The table below lists the Poisson's ratio, elastic constant C11, shear modulus and lattice parameter a of 18 crystals with the zinc-blende structure, calculated with SevenNet-0 in SevenNet.

```
crystal  Poisson's ratio  C11 (GPa)  shear modulus (GPa)  a (Å)
TiC                0.469     192.44                   10  4.748
HgS                0.413      50.88                    8  6.011
ZnO                0.373     150.90                   36  4.631
InBi               0.357      43.11                   10  6.849
ScN                0.350     187.81                   50  4.897
MgTe               0.348      45.76                   12  6.511
LiCl               0.344      27.35                    8  5.528
AlP                0.341     114.25                   31  5.504
GaP                0.329     100.20                   27  5.508
InAs               0.321      58.52                   16  6.191
MgO                0.320     140.32                   45  4.619
MgSe               0.317      63.61                   20  5.998
InN                0.314     154.91                   49  5.059
ZnS                0.307      98.60                   32  5.451
AlAs               0.283     102.65                   35  5.728
InP                0.274      94.87                   31  5.957
SiC                0.257     303.04                  119  4.378
BN                 0.238     585.81                  238  3.619
```

Compare the shear modulus and elastic constant C11 columns: a higher shear modulus tends to go with a higher elastic constant C11. An exception is ZnS: its shear modulus is higher than that of TiC (32 GPa against 10 GPa), yet its elastic constant C11 is lower (98.60 GPa against 192.44 GPa). Mean shear modulus: 112 GPa for the 3 crystals that contain nitrogen, 29 GPa for all others.